The data set covers 7 crystals of space group Cm that contain selenium. For each crystal it gives density, volume per atom and minimum direct gap, calculated with PBE using GPAW.

| crystal | density (g/cm³) | volume per atom (Å³) | minimum direct gap (eV) |
|---|---|---|---|
| LiSbSe2 | 4.87 | 24.420 | 0.191 |
| Zn3TeSeS | 5.00 | 24.075 | 1.009 |
| Ge2Sb2Te3Se2 | 5.60 | 30.606 | 0.313 |
| Hf2Pt2SeS7 | 6.62 | 21.958 | 0.820 |
| Mg4Te3Se | 3.59 | 32.357 | 2.037 |
| Ge2SnTe2Se | 5.90 | 28.042 | 0.381 |
| Cs2Rb2Se3S3 | 3.54 | 36.088 | 1.077 |

The volume per atom ranges from 21.958 Å³ for Hf2Pt2SeS7 to 36.088 Å³ for Cs2Rb2Se3S3. A larger volume per atom tends to go with a lower density.

Compare Ge2Sb2Te3Se2 with LiSbSe2. The volume per atom of Ge2Sb2Te3Se2, 30.606 Å³, is larger than the 24.420 Å³ of LiSbSe2. The density of Ge2Sb2Te3Se2, 5.60 g/cm³, is higher than the 4.87 g/cm³ of LiSbSe2. This goes against the tendency. The mean atomic mass is 103.28 u for Ge2Sb2Te3Se2 and 71.66 u for LiSbSe2. This difference outweighs the larger volume per atom of Ge2Sb2Te3Se2. That is why Ge2Sb2Te3Se2 is denser than LiSbSe2. The densities here are likely slightly low. PBE usually overestimates volumes by a small amount. Some crystals in this set exist only on paper. Calculations of this kind cannot tell which ones can be made.